### A table of effective hole mass, band gap, volume per atom and effective electron mass for crystals of space group Amm2

For this exercise we take 9 crystals of space group Amm2 and tabulate their effective hole mass, band gap, volume per atom and effective electron mass, values that were calculated with PBEsol using VASP. It is usual for band gaps calculated with PBEsol to fall below the measured values.

```
crystal	hole mass (mₑ)	band gap (eV)	volume per atom (Å³)	electron mass (mₑ)
KHf2BiO6	1.721	3.5	13.920	1.070
Zr2HfSnO8	1.512	2.9	11.162	0.526
ZrHf6SnO16	1.399	3.9	10.942	1.028
Ag5PS4I2	0.903	1.0	22.970	0.191
Li4Si2PN3	0.895	0.5	16.201	0.328
Cs2Y2Hg2SeS5	0.558	1.8	28.361	0.283
MgZnCd2S4	0.506	1.8	23.909	0.180
BaNa3Sr2P3	0.302	1.2	25.758	0.367
Ca8Bi3SbO2	0.195	0.8	25.620	0.198
```

There is a general tendency for the effective hole mass to be larger in crystals whose effective electron mass is larger, even if not every pair follows it. BaNa3Sr2P3 and Ag5PS4I2 go against this tendency. BaNa3Sr2P3 has the larger effective electron mass (0.367 mₑ against 0.191 mₑ), yet its effective hole mass is smaller: 0.302 mₑ against 0.903 mₑ. Once more the tendency fails for Ca8Bi3SbO2 and MgZnCd2S4. Of the two, Ca8Bi3SbO2 shows the larger effective electron mass, 0.198 mₑ against 0.180 mₑ, but Ca8Bi3SbO2's effective hole mass of 0.195 mₑ is smaller than the value of 0.506 mₑ obtained for MgZnCd2S4. The effective electron mass ranges from 0.180 mₑ for MgZnCd2S4 up to 1.070 mₑ for KHf2BiO6.